Collected below are the longitudinal speed of sound, Young's modulus and lattice parameter a of 6 crystals of space group Im-3m that contain copper, obtained from PBEsol calculations carried out with VASP.

| crystal | longitudinal speed of sound (km/s) | Young's modulus (GPa) | a (Å) |
|---|---|---|---|
| Y4In3Cu | 4.13 | 82.34 | 7.31 |
| Y4InCu3 | 4.42 | 96.89 | 7.04 |
| Sc4CuAg3 | 4.68 | 89.29 | 6.69 |
| Sc4Cu3Ag | 5.10 | 104.66 | 6.52 |
| Sc4Cu3Ru | 5.41 | 123.51 | 6.40 |
| Sc4CuRu3 | 5.60 | 156.56 | 6.35 |

Here the two orderings are completely opposed, so that whichever crystal ranks higher in lattice parameter a ranks lower in longitudinal speed of sound.